Crystals of space group C222 that contain sulfur: formation energy and lattice parameter a

The table lists formation energy and lattice parameter a for 7 crystals of space group C222 that contain sulfur, calculated with PET-OMat-S in UPET 0.3.1.

| crystal | formation energy (eV/atom) | a (Å) |
|---|---|---|
| Hg5TeSe2S2 | -0.1471 | 6.24 |
| Ge2BiSb3S8 | -0.1568 | 7.83 |
| Fe2SeS | -0.1750 | 5.26 |
| Ga3Ge2BiS8 | -0.2650 | 7.56 |
| In3Ge2BiS8 | -0.3014 | 7.79 |
| ZrHfSn2S8 | -0.7998 | 7.01 |
| MgZn4CdSe2S4 | -0.8431 | 5.65 |

The lattice parameter a and the formation energy do not follow each other in any clear way here.